Here are the volume per atom, density and formation energy I calculated for 8 crystals of four elements, using PBE as implemented in the unnamed code. Unlike the other columns, the mean atomic mass was not calculated but simply taken from the formula.

```
crystal	structure	mean atomic mass (u)	volume per atom (Å³)	density (g/cm³)	formation energy (eV/atom)
ScAlIn2N4	Fmmm	44.7	11.59	6.41	-0.4700
Sr2ZrNbO6	P4/mmm	45.5	13.96	5.42	-3.0114
Ba2HfTiO6	P4/mmm	59.7	13.97	7.09	-3.1970
LaNiSnH2	P6_3/mmc	63.7	14.93	7.08	-0.5758
SiGeSn4N8	Pm	49.1	15.19	5.37	0.1242
In3Ni2Cu2Sn	Pmm2	88.5	17.52	8.39	-0.0152
ZrHfTi2Mo8	P3m1	94.4	17.63	8.89	-0.0503
GaIn3AsP3	Cm	72.8	25.69	4.70	-0.2582
```

The volume per atom follows the mean atomic mass fairly well, in the sense that crystals whose mean atomic mass is higher mostly have a larger volume per atom too. An example that does not follow the pattern is Ba2HfTiO6, whose mean atomic mass of 59.7 u exceeds the 49.1 u of SiGeSn4N8, while the volume per atom of Ba2HfTiO6 (13.97 Å³) is smaller than that of SiGeSn4N8 (15.19 Å³). The volume per atom ranges from 11.59 Å³ for ScAlIn2N4 up to 25.69 Å³ for GaIn3AsP3.